Here we have 11 crystals of space group C222 that contain antimony. Their lattice parameter c, formation energy and density were computed with PBEsol, using the unnamed code. The mean atomic mass column is not a result of the calculations but follows from the formula.

| crystal | c (Å) | formation energy (eV/atom) | mean atomic mass (u) | density (g/cm³) |
|---|---|---|---|---|
| AuSn2Sb2 | 6.543 | −0.0065 | 135.58 | 8.857 |
| GaInSb2 | 8.005 | 0.0001 | 107.02 | 7.160 |
| AlIn3Au2Sb6 | 6.089 | 0.0471 | 124.66 | 6.566 |
| GaAlSb2 | 7.675 | 0.0269 | 85.06 | 6.179 |
| AlIn3Tl2Sb6 | 6.495 | 0.0057 | 125.90 | 6.098 |
| AlIn3B2Sb6 | 6.164 | 0.2270 | 93.64 | 5.692 |
| Ga2InSb3 | 6.264 | −0.0932 | 103.26 | 5.621 |
| AlGa2In3Sb6 | 6.349 | −0.0843 | 103.45 | 5.433 |
| In6SbAsP4 | 6.019 | −0.1597 | 84.12 | 5.129 |
| Al5InSb6 | 6.215 | −0.1107 | 81.69 | 4.523 |
| Al6BiSbAs4 | 5.864 | −0.2572 | 66.03 | 4.351 |

- The formation energy and the density move in the same direction for most of these crystals, with a higher formation energy generally meaning a higher density.
- The tendency does not hold for AlIn3B2Sb6 compared with AuSn2Sb2. Although the formation energy of AlIn3B2Sb6 is higher, at 0.2270 eV/atom against −0.0065 eV/atom, its density of 5.692 g/cm³ is lower than the 8.857 g/cm³ of AuSn2Sb2.
- The highest formation energy in the table belongs to AlIn3B2Sb6 (0.2270 eV/atom), the lowest to Al6BiSbAs4 (−0.2572 eV/atom).